Calculated elastic constant C13 and density of crystals that contain arsenic

Below are the elastic constant C13 and density of 9 crystals that contain arsenic. The values are results of PET-MAD-S 1.6 calculations carried out with UPET.

```
crystal      structure  C13 (GPa)  density (g/cm³)
Li4CuAsF3       P6/mmm      22.24            3.236
Al3B2As2N3         R3m      11.06            3.891
Al2In3As2P3        R3m      36.63            4.333
ZnGeAsP            R3m      26.13            4.710
ScAlIn4As6        P3m1      38.13            4.939
AlGa2In2As5        R3m      31.29            5.108
In6SbAs3P2        P3m1      32.35            5.333
BaCu2AsP          I4mm      53.01            6.156
LuWAs3            R-3c      71.17            9.265
```

- The highest density in the table is that of LuWAs3, 9.265 g/cm³, and the lowest is that of Li4CuAsF3, 3.236 g/cm³.
- For most crystals in the table, a higher elastic constant C13 corresponds to a higher density.
- One exception is Al2In3As2P3. Its elastic constant C13 is higher than that of AlGa2In2As5 (36.63 GPa against 31.29 GPa), but its density, 4.333 g/cm³, is lower than that of AlGa2In2As5, 5.108 g/cm³.